Gallium-doped crystals that contain tin and their distance to the site's neighbours and substitution energy

This table covers 16 gallium-doped crystals that contain tin. It gives their distance to the site's neighbours and substitution energy, calculated with PBEsol. The program was GPAW.

| crystal | crystal structure | defect | mean distance to neighbours (Å) | substitution energy (eV) |
|---|---|---|---|---|
| SnGeSiC | R3m | Ga-doped, cell of 28 atoms | 2.0248 | 0.58 |
| Si3Ge2SnC2 | R3m | Ga-doped, cell of 32 atoms | 2.0938 | -0.78 |
| Si5Ge2Sn | P3m1 | Ga-doped, cell of 32 atoms | 2.3974 | 0.04 |
| Si3Sn | P-4m2 | Ga-doped, cell of 32 atoms | 2.4143 | 0.02 |
| Si2Ge9Sn | P3m1 | Ga-doped, cell of 48 atoms | 2.4337 | -0.34 |
| Si2Ge3Sn | Cm | Ga-doped, cell of 24 atoms | 2.4360 | -0.20 |
| Si2GeSn | P-4m2 | Ga-doped, +2% biaxial strain in the (001) plane, cell of 32 atoms | 2.4361 | 0.07 |
| SiGe2Sn | R3m | Ga-doped, cell of 28 atoms | 2.4397 | -0.14 |
| Si10GeSn5 | P2 | Ga-doped, cell of 32 atoms | 2.4436 | 0.01 |
| SiGe3Sn2 | P3m1 | Ga-doped, cell of 24 atoms | 2.4455 | -0.10 |
| Cu2ZnSnSe4 | I-4 | Ga-doped, cell of 32 atoms | 2.4486 | -0.52 |
| CrCuSnS4 | Imma | Ga-doped, cell of 28 atoms | 2.4501 | -0.01 |
| GeSn | wurtzite | Ga-doped, cell of 36 atoms | 2.4857 | -0.03 |
| Si5GeSn2 | Cmm2 | Ga-doped, cell of 32 atoms | 2.5063 | 0.09 |
| SiGeSn | P3m1 | Ga-doped, cell of 24 atoms | 2.5257 | 0.04 |
| Cs2SnI6 | Fm-3m | Ga-doped, cell of 36 atoms | 2.7813 | 0.67 |

The distance to the site's neighbours is largest for Ga-doped Cs2SnI6, 2.7813 Å, and smallest for Ga-doped SnGeSiC, 2.0248 Å. Sorting by substitution energy gives no clear order in the distance to the site's neighbours. Of the crystals listed, 12 contain silicon. Mean distance to the site's neighbours: 2.3831 Å. Mean for the remainder: 2.5414 Å.

All defects carry no charge. Energies are given for exchange of atoms with the pure elements.